A table of crystals that contain oxygen with their band gap on the k-point mesh and formation energy

The values in the table were not taken from experiment but calculated with PBE+U in VASP: they gave the band gap on the k-point mesh and formation energy of 9 crystals that contain oxygen. A gap below 0.1 eV counts as zero. The mean atomic mass in the table was not a result of the calculations but followed directly from the formula.

| crystal | gap on the k-point mesh (eV) | formation energy (eV/atom) | mean atomic mass (u) |
|---|---|---|---|
| Zn2CrNi3O8 (R-3m) | 0.00 | −1.506 | 34.8 |
| Rb3Mn8O17 (Cm) | 0.00 | −1.822 | 34.6 |
| NaNi3O2F6 (P2_1/c) | 0.00 | −1.842 | 28.8 |
| CsMnAsO4 (Pnma) | 2.40 | −2.023 | 46.7 |
| KCrGeO4 (P2_13) | 1.85 | −2.030 | 32.5 |
| TiV4Pb5O15 (Cmm2) | 1.99 | −2.241 | 61.1 |
| RbHfNiO4 (Imm2) | 1.95 | −2.311 | 55.2 |
| Cs2LiVO4 (Cmc2_1) | 4.00 | −2.387 | 48.5 |
| TiMnCdO4 (Imma) | 0.53 | −2.471 | 39.9 |

The table showed a tendency for the band gap on the k-point mesh to be larger in crystals whose mean atomic mass was higher. This did not hold for Zn2CrNi3O8 and KCrGeO4. Although the mean atomic mass was higher for Zn2CrNi3O8 (34.8 u) than for KCrGeO4 (32.5 u), the band gap on the k-point mesh of Zn2CrNi3O8 (0.00 eV) was smaller than that of KCrGeO4 (1.85 eV).